### Table of effective hole mass, electronic permittivity and effective electron mass for crystals of three elements

Here we compare 8 crystals of three elements. For each one the table gives the effective hole mass, electronic permittivity and effective electron mass. The values come from r2SCAN+D3(BJ)-ATM calculations in the unnamed plane-wave code.

| crystal | structure | hole mass (mₑ) | electronic relative permittivity | electron mass (mₑ) |
|---|---|---|---|---|
| Al3AsP2 | P3m1 | 0.3 | 7.58 | 0.3 |
| NbCu3Se4 | P-43m | 0.6 | 7.15 | 1.1 |
| KBrO3 | R3m | 1.4 | 2.82 | 0.6 |
| Sc4InN5 | I4/m | 0.5 | 8.70 | 0.5 |
| MgGeN2 | I-42d | 0.6 | 4.71 | 0.3 |
| Zn3BeS4 | P-43m | 0.5 | 5.33 | 0.3 |
| LuGaO3 | R-3c | 1.4 | 4.25 | 0.4 |
| LaLuSe3 | Pnma | 0.4 | 7.29 | 1.1 |

The electronic permittivity of Sc4InN5 is 8.70. This is the highest value here. The lowest value belongs to KBrO3, at 2.82. As a rule, a larger effective hole mass comes with a lower electronic permittivity. The rule is a tendency, not a law. An exception is Sc4InN5 against LaLuSe3: Sc4InN5 has the larger effective hole mass of the two (0.5 mₑ against 0.4 mₑ), yet its electronic permittivity of 8.70 is higher than that of LaLuSe3 (7.29).